Calculations with WC in GPAW were carried out for 12 films with (001) faces. The resulting ionisation energy, minimum direct gap and electron affinity are summarized in the table. The calculations were carried out on structures that had already been relaxed with PBE.

```
crystal       crystal structure                   film  ionisation energy (eV)  minimum direct gap (eV)  electron affinity (eV)
PbSe(001)             rock salt                 18.6 Å                   4.603                      0.8                   3.835
Si(001)                 diamond        8.2 Å, H-capped                   5.142                      1.4                   3.730
BiS2(001)                  C2/m                  4.4 Å                   5.418                      1.5                   3.982
MgTi2O5(001)               Cmcm                 15.2 Å                   6.174                      2.4                   4.170
LiAlO2(001)            P4_12_12                  9.4 Å                   6.316                      3.8                   2.545
ZnBi2O6(001)           P4_2/mnm                  5.0 Å                   6.431                      0.6                   6.074
TaAlO4(001)                C2/m                 12.4 Å                   6.897                      3.9                   3.075
Ti3S2O4(001)                  –  7 Å, S at the surface                   6.906                      1.0                   5.930
TeO2(001)            P2_12_12_1                 17.6 Å                   6.966                      3.0                   4.028
BiF3(001)                  Pnma                  7.6 Å                   7.335                      4.3                   3.074
MgF2(001)                rutile                  4.6 Å                   7.577                      5.8                   1.825
SiO2(001)              P4_12_12                  7.1 Å                   7.872                      3.9                   3.954
```

A broad positive relation between ionisation energy and minimum direct gap is seen: the crystals with a higher ionisation energy mostly show a larger minimum direct gap. The tendency does not hold for ZnBi2O6(001) and Si(001). With an ionisation energy of 6.431 eV, ZnBi2O6(001) exceeds Si(001) (5.142 eV), but its minimum direct gap, 0.6 eV, is smaller than that of Si(001), 1.4 eV. A further exception is given by Ti3S2O4(001) and MgTi2O5(001): Ti3S2O4(001) has the higher ionisation energy (6.906 eV against 6.174 eV), yet its minimum direct gap of 1.0 eV is smaller than that of MgTi2O5(001) (2.4 eV). A similar ionisation energy does not imply a similar minimum direct gap, as shown by TaAlO4(001) (6.897 eV, 3.9 eV) and Ti3S2O4(001) (6.906 eV, 1.0 eV). Values of the ionisation energy range from 4.603 eV for PbSe(001) to 7.872 eV for SiO2(001).